The table below lists the density of states near the Fermi level, defect formation energy, maximum shift of a host atom and maximum atomic spin moment of 7 point defects in crystals that contain vanadium, as calculated with rev-vdW-DF2 in VASP.

| crystal | crystal structure | defect | DOS within 0.4 eV of the Fermi level (states/eV per atom) | defect formation energy (eV) | max. shift of a host atom (Å) | max. spin moment of an atom (μB) |
|---|---|---|---|---|---|---|
| VMoTe4 | P-6m2 | O interstitial, cell of 25 atoms | 0.4 | -1.7 | 0.1 | 0.85 |
| VFeTe4 | P-6m2 | Te vacancy (next to 3 Fe), cell of 23 atoms | 0.8 | 0.8 | 1.5 | 1.44 |
| VMoTe3Se | P3m1 | V vacancy, cell of 23 atoms | 0.4 | 1.9 | 0.0 | 0.00 |
| VWS4 | P-6m2 | S vacancy (next to 3 W), cell of 23 atoms | 0.4 | 3.4 | 0.0 | 0.67 |
| VCrTe2Se2 | P-6m2 | Te-on-Cr antisite, cell of 24 atoms | 0.7 | 3.5 | 0.2 | 1.20 |
| VMoSe2S2 | P3m1 | Mo vacancy, cell of 23 atoms | 0.6 | 5.6 | 0.1 | 0.67 |
| VMoS4 | P-6m2 | Mo vacancy, cell of 23 atoms | 0.7 | 6.7 | 0.0 | 0.62 |

The maximum atomic spin moments range from 0.00 μB for the V vacancy in VMoTe3Se to 1.44 μB for the Te vacancy in VFeTe4. In general, the maximum shift of a host atom is larger where the maximum atomic spin moment is larger. Separating the 4 crystals that contain molybdenum from the others gives mean maximum atomic spin moments of 0.54 μB and 1.10 μB, respectively.

All defects are taken as neutral. Their energies are given for exchange of atoms with the pure elements.